### Calculated values of gap between filled and empty levels and defect formation energy for point defects in crystals that contain scandium

This table collects calculated values of gap between filled and empty levels and defect formation energy for 10 point defects in crystals that contain scandium. The calculations used PBE as implemented in Quantum ESPRESSO 7.5.

```
crystal	crystal structure	defect	gap between filled and empty levels (eV)	defect formation energy (eV)
ScGa3O6	R3	Ga-on-Sc antisite, cell of 40 atoms	2.78	4.21
Sc3AlN4	C2/m	Sc vacancy (site 2 of 2), cell of 31 atoms	0.00	8.66
ScN	zinc blende	Li interstitial, cell of 33 atoms	0.00	0.35
ScInCu2O4	P-3m1	Sc-on-In antisite, −1% biaxial strain in the (0001) plane, cell of 32 atoms	1.00	-4.77
ScAlGaN3	P3m1	Ga-on-Al antisite, cell of 24 atoms	1.35	2.29
Sc2AlN3	I4/mmm	Al-on-Sc antisite, cell of 30 atoms	0.52	1.68
LaY2ScO6	R3	Sc-on-Y antisite (site 2 of 2), cell of 40 atoms	4.26	-0.06
YSc2InN4	C2/m	N vacancy (next to 2 In, 3 Sc and 1 Y), cell of 31 atoms	0.00	2.19
Y9Sc2InN12	C2/m	Sc-on-Y antisite (site 2 of 4), cell of 24 atoms	0.50	-0.09
ScInSi2O7	C2	Li interstitial, cell of 34 atoms	0.00	0.03
```

A mean gap between filled and empty levels of 2.01 eV holds for the 4 crystals that contain oxygen. The rest have a mean of 0.40 eV. Within this set, knowing the defect formation energy of a crystal says little about its gap between filled and empty levels. The defects are neutral. Their energies refer to atoms exchanged with the pure elements.